The formation energy and band gap of crystals of space group I2_12_12_1 from calculation

We start with 10 crystals of space group I2_12_12_1. Their formation energy and band gap were calculated with PBEsol in VASP 6.6.1, and the table shows the results. Unlike the other columns, the mean atomic mass needs no calculation of this kind, since it is fixed by the formula.

| crystal | formation energy (eV/atom) | band gap (eV) | mean atomic mass (u) |
|---|---|---|---|
| GeSn2C | 0.5437 | 0.000 | 81 |
| BeGeTeC | 0.4320 | 0.000 | 55 |
| ZnSiBiSb | 0.1555 | 0.000 | 106 |
| GeSn2Pb | 0.1455 | 0.000 | 129 |
| SiGeSn2 | 0.0821 | 0.000 | 85 |
| AlIn3P4 | -0.2909 | 1.129 | 62 |
| AlAuSeS | -0.5148 | 0.610 | 84 |
| AlAgSeS | -0.6627 | 1.482 | 61 |
| AlCuSeS | -0.7137 | 1.315 | 50 |
| Hf3SnO8 | -3.1536 | 3.804 | 65 |

If you sort the table by formation energy, you will find that a higher formation energy generally means a smaller band gap. Not every pair follows this pattern. Compare AlIn3P4 and AlAuSeS: AlIn3P4 has the higher formation energy, -0.2909 eV/atom to -0.5148 eV/atom, and still its band gap, 1.129 eV, is larger than the 0.610 eV of AlAuSeS.

It is worth knowing that PBEsol usually gives band gaps smaller than those found by measurement.